# Table of density, band gap and volume per atom for crystals that contain selenium

The 17 crystals that contain selenium below are listed with their density, band gap and volume per atom, computed by r2SCAN in VASP.

| crystal | density (g/cm³) | band gap (eV) | volume per atom (Å³) |
|---|---|---|---|
| Sn8Pb2Te8SeS (Cmmm) | 6.560 | 0.00 | 31.6 |
| Pb2TeSe (P2/m) | 8.020 | 0.74 | 32.1 |
| WSe3O12 (R-3) | 6.256 | 1.44 | 10.2 |
| Na4Mg2SeS3 (P1) | 2.069 | 3.15 | 25.3 |
| CdHg6Te4Se3 (R3m) | 7.429 | 0.00 | 32.9 |
| ZnCdSe2 (Cm) | 5.423 | 1.34 | 25.7 |
| CdHg2TeSeS (Imm2) | 6.926 | 0.00 | 30.1 |
| KTe2Se6 (R-3m) | 4.083 | 0.00 | 34.7 |
| Sn6Te2Se3S (C2/m) | 6.008 | 0.00 | 28.5 |
| Mg5Se2S3 (I-4m2) | 2.604 | 3.57 | 24.0 |
| Al2GaInSe4 (I222) | 4.602 | 0.00 | 25.0 |
| ZnCd3Se4 (P2_1) | 5.478 | 1.21 | 27.2 |
| Sn5Te3Se2 (R-3m) | 6.239 | 0.00 | 30.2 |
| ZnCd3Se2S2 (Pmm2) | 5.087 | 1.31 | 25.5 |
| Pb4TeSeS2 (Fmm2) | 7.552 | 0.80 | 30.2 |
| ZrHfTe2Se2 (P2/m) | 6.327 | 0.00 | 29.9 |
| TiSeS (C2) | 3.189 | 1.40 | 27.6 |

- A larger band gap mostly goes with a smaller volume per atom in these crystals.
- A deviation: Pb4TeSeS2 has band gap 0.80 eV and volume per atom 30.2 Å³, while Al2GaInSe4 has band gap 0.00 eV and volume per atom 25.0 Å³. Although the band gap of Pb4TeSeS2 is larger, its volume per atom is larger.
- The 9 crystals that contain tellurium have a mean volume per atom of 31.1 Å³, the remaining ones 23.8 Å³.